The table below lists the Young's modulus, transverse speed of sound and volume per atom of 8 crystals that contain barium, calculated with PET-MAD-S 1.6 in UPET. Mean atomic mass in the table comes from the chemical formula, not from the calculations.

| crystal | structure | mean atomic mass (u) | Young's modulus (GPa) | transverse speed of sound (km/s) | volume per atom (Å³) |
|---|---|---|---|---|---|
| BaYSe2F | P4/mmm | 80.64 | 81.55 | 2.566 | 27.360 |
| BaSr3S4 | Pm-3m | 66.05 | 81.34 | 2.962 | 29.138 |
| BaCaSi4 | C222_1 | 48.29 | 71.38 | 2.835 | 23.309 |
| Ba2AuP | Heusler | 125.65 | 56.86 | 1.806 | 30.548 |
| BaSr2Pt3Sb3 | R32 | 140.34 | 56.27 | 1.584 | 28.131 |
| BaCa3Cl4F4 | I4mm | 39.61 | 53.04 | 2.412 | 18.986 |
| BaSrBi | Imm2 | 144.64 | 42.50 | 1.752 | 41.986 |
| BaCdF4 | R-3m | 54.29 | 36.09 | 1.522 | 16.222 |

The highest transverse speed of sound in the table belongs to BaSr3S4 (2.962 km/s), the lowest to BaCdF4 (1.522 km/s). Where transverse speed of sound is higher, Young's modulus is usually higher too. One exception: BaSr3S4 has the higher transverse speed of sound (2.962 km/s against 2.566 km/s for BaYSe2F), yet its Young's modulus (81.34 GPa) is lower than that of BaYSe2F (81.55 GPa).